# Table: formation energy, maximum zone-centre phonon frequency without LO shift and minimum optical phonon frequency of crystals of space group P-6m2

Here we look at 9 crystals of space group P-6m2. For each one the table gives formation energy, maximum zone-centre phonon frequency without LO shift and minimum optical phonon frequency, calculated with PBEsol using the unnamed code.

```
crystal,formation energy (eV/atom),"max. phonon at Γ, no LO shift (cm⁻¹)",min. optical phonon at Γ (cm⁻¹)
Zr2TiNbN4,-1.6908,668.43,116.4
TaNb3N4,-1.3031,668.42,110.8
HfTaN2,-1.5358,658.97,116.6
Ta2NbN3,-1.3341,628.96,132.0
Zr3MoN4,-1.4331,615.66,36.8
ZrGeN2,-0.4506,552.10,-266.8
InNi6Sn,-0.1629,274.49,96.0
Ti12TlSnPb2,-0.1629,264.60,66.5
RbGe2AsBr2,-0.6024,201.91,52.0
```

Compare the columns for maximum zone-centre phonon frequency without LO shift and formation energy. Where the maximum zone-centre phonon frequency without LO shift is higher, the formation energy is mostly lower. The tendency does not hold everywhere. Take TaNb3N4 and Zr3MoN4. The maximum zone-centre phonon frequency without LO shift of TaNb3N4 is 668.42 cm⁻¹ and that of Zr3MoN4 is 615.66 cm⁻¹, so TaNb3N4 has the higher maximum zone-centre phonon frequency without LO shift. Even so, the formation energy of TaNb3N4 is higher than that of Zr3MoN4, -1.3031 eV/atom compared with -1.4331 eV/atom. The 6 crystals that contain nitrogen have a mean formation energy of -1.2913 eV/atom. For the rest, the mean is -0.3094 eV/atom.

Some frequencies in the table are negative. By convention, these are imaginary frequencies, and they show that the structure is not stable in the form given here.